## Log entry: volume per atom, Debye temperature, density of states near the Fermi level and minimum optical phonon frequency of crystals that contain titanium

Here are volume per atom, Debye temperature, density of states near the Fermi level and minimum optical phonon frequency for 6 crystals that contain titanium. All values come from PBEsol calculations run in the unnamed code.

| crystal | volume per atom (Å³) | elastic Debye temperature (K) | DOS within 0.2 eV of the Fermi level (states/eV per atom) | min. optical phonon at Γ (cm⁻¹) |
|---|---|---|---|---|
| TiV2MoN4 (P3m1) | 9.01 | 919.23 | 0.50 | 159.43 |
| TiTaNb2N4 (P4mm) | 10.23 | 597.30 | 0.44 | 93.44 |
| TiWO4 (I-4m2) | 10.79 | 577.07 | 0.30 | 162.21 |
| TiCu4Pt (F-43m) | 12.49 | 382.17 | 0.41 | 78.54 |
| ZrTiGe (R3m) | 19.62 | 290.33 | 0.50 | 194.21 |
| TiMoGe (P3m1) | 16.13 | 244.77 | 0.68 | 139.25 |

- TiV2MoN4 comes out with the highest Debye temperature, 919.23 K. The lowest Debye temperature belongs to TiMoGe, at 244.77 K.
- Roughly speaking, volume per atom runs against Debye temperature: a higher Debye temperature mostly goes with a smaller volume per atom.
- Not every pair follows it. For ZrTiGe the Debye temperature is 290.33 K and for TiMoGe it is 244.77 K, but the volume per atom of ZrTiGe (19.62 Å³) is larger than that of TiMoGe (16.13 Å³).